Calculated values only: maximum shift of a host atom and outward shift of the neighbours of 9 oxygen vacancies, obtained with UPET at the PET-OMat-S level.

```
crystal    crystal structure                                                                defect  max. shift of a host atom (Å)  mean outward shift of neighbours (Å)
La2O3                 P6/mmm   O vacancy, +2% biaxial strain in the (0001) plane, cell of 29 atoms                          0.106                                  0.10
SrO                rock salt                                           O vacancy, cell of 31 atoms                          0.069                                  0.07
WO3                   P6/mmm                             O vacancy (site 2 of 2), cell of 23 atoms                          0.100                                  0.06
TiSnPb2O6               Pmm2                            O vacancy (next to 2 Sn), cell of 29 atoms                          0.252                                 -0.20
Ta2O5                   C2/m                             O vacancy (site 1 of 3), cell of 27 atoms                          0.176                                  0.04
GeO2                P4_2/mnm  O vacancy, −0.5% biaxial strain in the (001) plane, cell of 23 atoms                          0.121                                 -0.07
SiO2                  P6_322                             O vacancy (site 2 of 2), cell of 35 atoms                          0.354                                 -0.35
Sc2AlInO6                 R3                             O vacancy (site 2 of 2), cell of 39 atoms                          0.448                                 -0.01
ReWO6                 P4/mmm                            O vacancy (next to 2 Re), cell of 31 atoms                          0.134                                  0.08
```

Between the O vacancy in SiO2 (-0.35 Å) and the O vacancy in La2O3 (0.10 Å) lies the whole spread of outward shift of the neighbours in this table. A larger outward shift of the neighbours tends to come with a smaller maximum shift of a host atom in this set. Compare the O vacancy in La2O3 with the O vacancy in SrO. The outward shift of the neighbours of the O vacancy in La2O3 is 0.10 Å, that of the O vacancy in SrO 0.07 Å, and yet the maximum shift of a host atom of the O vacancy in La2O3 (0.106 Å) is larger than that of the O vacancy in SrO (0.069 Å).